Let's start with the table. It has 15 point defects in crystals that contain oxygen, and the maximum atomic spin moment and maximum gap near the Fermi level for each come from calculations with AM05 in SIESTA 5.4.2. Just so it's clear, the relaxation of the structures was done earlier, with r2SCAN.

```json
[
  {"crystal": "MnAlO3", "crystal structure": "P-1", "defect": "Zn-doped, cell of 30 atoms", "max. spin moment of an atom (μB)": 3.549, "max. gap near the Fermi level (eV)": 0.87},
  {"crystal": "Si2N2O", "crystal structure": "Cmc2_1", "defect": "Si vacancy, cell of 29 atoms", "max. spin moment of an atom (μB)": 0.873, "max. gap near the Fermi level (eV)": 4.67},
  {"crystal": "SnSiO4", "crystal structure": "C222_1", "defect": "Bi-doped, cell of 24 atoms", "max. spin moment of an atom (μB)": 0.285, "max. gap near the Fermi level (eV)": 1.99},
  {"crystal": "HfTiO4", "crystal structure": "P-42_1m", "defect": "Cl-doped, cell of 24 atoms", "max. spin moment of an atom (μB)": 0.348, "max. gap near the Fermi level (eV)": 2.44},
  {"crystal": "Al2O3", "crystal structure": "Pbcn", "defect": "Pb-doped, cell of 40 atoms", "max. spin moment of an atom (μB)": 0.267, "max. gap near the Fermi level (eV)": 2.59},
  {"crystal": "LuScSi2O7", "crystal structure": "C2", "defect": "Lu interstitial, cell of 34 atoms", "max. spin moment of an atom (μB)": 0.227, "max. gap near the Fermi level (eV)": 3.59},
  {"crystal": "ZnGeO3", "crystal structure": "R-3", "defect": "Cu-doped, cell of 40 atoms", "max. spin moment of an atom (μB)": 0.589, "max. gap near the Fermi level (eV)": 1.42},
  {"crystal": "Sr2NbAlO6", "crystal structure": "Fm-3m", "defect": "Zn-doped, cell of 40 atoms", "max. spin moment of an atom (μB)": 0.139, "max. gap near the Fermi level (eV)": 2.77},
  {"crystal": "SiGeO4", "crystal structure": "Cmmm", "defect": "Ta-doped, cell of 24 atoms", "max. spin moment of an atom (μB)": 0.632, "max. gap near the Fermi level (eV)": 2.46},
  {"crystal": "MgO", "crystal structure": "rock salt", "defect": "Cr-doped, cell of 54 atoms", "max. spin moment of an atom (μB)": 3.444, "max. gap near the Fermi level (eV)": 2.27},
  {"crystal": "NbAlO4", "crystal structure": "I-4m2", "defect": "Al-on-Nb antisite, cell of 30 atoms", "max. spin moment of an atom (μB)": 0.614, "max. gap near the Fermi level (eV)": 2.11},
  {"crystal": "FeBO3", "crystal structure": "R-3c", "defect": "Mn-doped, cell of 40 atoms", "max. spin moment of an atom (μB)": 3.796, "max. gap near the Fermi level (eV)": 0.25},
  {"crystal": "MgNiO2", "crystal structure": "R-3m", "defect": "H interstitial, cell of 29 atoms", "max. spin moment of an atom (μB)": 1.511, "max. gap near the Fermi level (eV)": 0.33},
  {"crystal": "TiVO3", "crystal structure": "R3c", "defect": "Mg-doped, cell of 40 atoms", "max. spin moment of an atom (μB)": 1.928, "max. gap near the Fermi level (eV)": 0.26},
  {"crystal": "CsClO3", "crystal structure": "P2_1/m", "defect": "12.5% Se", "max. spin moment of an atom (μB)": 0.248, "max. gap near the Fermi level (eV)": 4.76}
]
```

Among these crystals, Mn-doped FeBO3 has the largest maximum atomic spin moment, 3.796 μB, while Zn-doped Sr2NbAlO6 has the smallest, 0.139 μB. Now compare maximum gap near the Fermi level with maximum atomic spin moment: crystals with a larger maximum gap near the Fermi level mostly have a smaller maximum atomic spin moment. Not every crystal fits, though. The Si vacancy in Si2N2O has a maximum gap near the Fermi level of 4.67 eV against 1.99 eV for Bi-doped SnSiO4, but its maximum atomic spin moment, at 0.873 μB, is larger than the 0.285 μB of Bi-doped SnSiO4. We can write down one more exception with Cr-doped MgO and Cu-doped ZnGeO3. The maximum gap near the Fermi level is larger for Cr-doped MgO, 2.27 eV compared with 1.42 eV for Cu-doped ZnGeO3. For maximum atomic spin moment, though, the value of Cr-doped MgO, 3.444 μB, is larger than the value of Cu-doped ZnGeO3, 0.589 μB.